Minimum direct gap and ionisation energy of sheets that contain selenium

The table below gives the minimum direct gap and ionisation energy of 7 sheets that contain selenium. All values come from r2SCAN+D4 calculations carried out in VASP. A relaxation with r2SCAN+D3(BJ) precedes these calculations and fixes the crystal structures.

```
crystal,form,minimum direct gap (eV),ionisation energy (eV)
TeSeO6,single layer,3.4,9.6
GaSe,single layer,2.7,6.1
In4Se3S,2 layers,1.6,6.0
Bi2TeSe2,2 layers,1.1,5.8
BiSbTe2Se,2 layers,0.7,5.1
Sb4Te3Se3,2 layers,0.6,5.1
Sb2Se3,3 layers,0.4,5.3
```

If we separate the 3 crystals that contain antimony from the rest, their mean ionisation energy is 5.2 eV, against 6.9 eV for the remainder. The table shows a general tendency for the minimum direct gap to rise as the ionisation energy rises. Sb2Se3 and BiSbTe2Se depart from the trend. With an ionisation energy of 5.3 eV, Sb2Se3 exceeds BiSbTe2Se (5.1 eV), yet the minimum direct gap of Sb2Se3, 0.4 eV, is smaller than that of BiSbTe2Se, 0.7 eV.